**Mean nearest-neighbour distance, bulk modulus and lattice parameter b across crystals of space group P2/m that contain selenium**

This entry collects mean nearest-neighbour distance, bulk modulus and lattice parameter b of 11 crystals of space group P2/m that contain selenium. We calculated everything with PET-OMat-S+D3(BJ), using UPET. Calculations of this kind don't show whether all of these crystals can be made, and some exist only on paper.

| crystal | mean nearest-neighbour distance (Å) | bulk modulus (GPa) | b (Å) |
|---|---|---|---|
| Sb4Te5Se | 3.00 | 28 | 4.24 |
| FeSeS | 2.27 | 149 | 3.46 |
| Sb4Se3S3 | 2.74 | 36 | 3.96 |
| MgAlSe2I | 2.60 | 36 | 3.71 |
| ZrPtSe4 | 2.58 | 37 | 3.74 |
| HfSnSe2S2 | 2.60 | 38 | 3.70 |
| CaYScTe2Se2 | 2.79 | 42 | 4.17 |
| BiSbTeSe2 | 2.90 | 36 | 4.20 |
| CaSc2Te2Se2 | 2.75 | 44 | 4.05 |
| BiSbSe2S | 2.82 | 36 | 4.03 |
| Ca2Mg4Se3S3 | 2.69 | 66 | 3.85 |

There is a general tendency for a larger mean nearest-neighbour distance to come with a larger lattice parameter b. Compare HfSnSe2S2 with ZrPtSe4: mean nearest-neighbour distance is 2.60 Å and 2.58 Å, lattice parameter b is 3.70 Å and 3.74 Å. So HfSnSe2S2 has the larger mean nearest-neighbour distance but the smaller lattice parameter b. The lattice parameter b of Sb4Te5Se is largest in the table at 4.24 Å, while that of FeSeS is smallest at 3.46 Å. Splitting the table: the 4 crystals that contain tellurium average 4.17 Å in lattice parameter b, the rest 3.78 Å.